This memo reports surface energy and mean nearest-neighbour distance for 9 films with (110) faces. All values come from PET-MAD-S 1.6 calculations in UPET.

| crystal | crystal structure | film | surface energy (J/m²) | mean nearest-neighbour distance (Å) |
|---|---|---|---|---|
| InSb(110) | zinc blende | 6.9 Å | 0.495 | 2.8179 |
| W(110) | bcc | 13.4 Å | 3.511 | 2.6956 |
| HfC(110) | rock salt | 9.7 Å | 3.745 | 2.2224 |
| ZnNi(110) | P4/mmm | 11.5 Å | 1.833 | 2.4569 |
| In(110) | bcc | 10.8 Å | 0.338 | 3.2047 |
| Ti2TaWN2(110) | P4mm | 6.5 Å | 1.858 | 2.0557 |
| PbS(110) | rock salt | 12.5 Å | 0.320 | 2.7594 |
| InN(110) | rock salt | 9.8 Å | 1.799 | 2.2441 |
| Al(110) | fcc | 7.1 Å | 1.114 | 2.7677 |

- Crystals with a larger mean nearest-neighbour distance mostly have a lower surface energy.
- The trend fails for InSb(110) against PbS(110): InSb(110) leads in mean nearest-neighbour distance (2.8179 Å against 2.7594 Å), but its surface energy is higher (0.495 J/m² against 0.320 J/m²).
- With a mean nearest-neighbour distance of 2.2224 Å for HfC(110) and 2.2441 Å for InN(110), the two match closely, yet their surface energies differ clearly: 3.745 J/m² against 1.799 J/m².